## Band gaps of crystals of space group I-42m

Calculations with rSCAN in GPAW gave band gaps for 11 crystals of space group I-42m. The results are listed below. The structures used here come from a relaxation with r2SCAN. That step came first. The mean atomic mass follows directly from the formula. It was not calculated.

| crystal | band gap (eV) | mean atomic mass (u) |
|---|---|---|
| Cu3SbSe4 | 0.000 | 78.54 |
| CdCu2SnSe4 | 0.000 | 84.26 |
| Cu2HgCl4 | 0.233 | 67.07 |
| Cu2ZnSnS4 | 0.341 | 54.93 |
| Cu2HgBr4 | 0.359 | 92.47 |
| MgAg2GeSe4 | 0.547 | 78.57 |
| CdCu2SiSe4 | 0.721 | 72.93 |
| Cu2HgI4 | 0.926 | 119.33 |
| ZnIn2Te4 | 1.041 | 115.06 |
| ZnIn2Se4 | 1.307 | 87.27 |
| Li2MgGeSe4 | 2.138 | 53.34 |

Here the mean atomic mass says little about the band gap. No clear trend is seen. Series with one element moving down a group: Cu2HgCl4 0.233 eV, Cu2HgBr4 0.359 eV, Cu2HgI4 0.926 eV. The band gap rises at each step.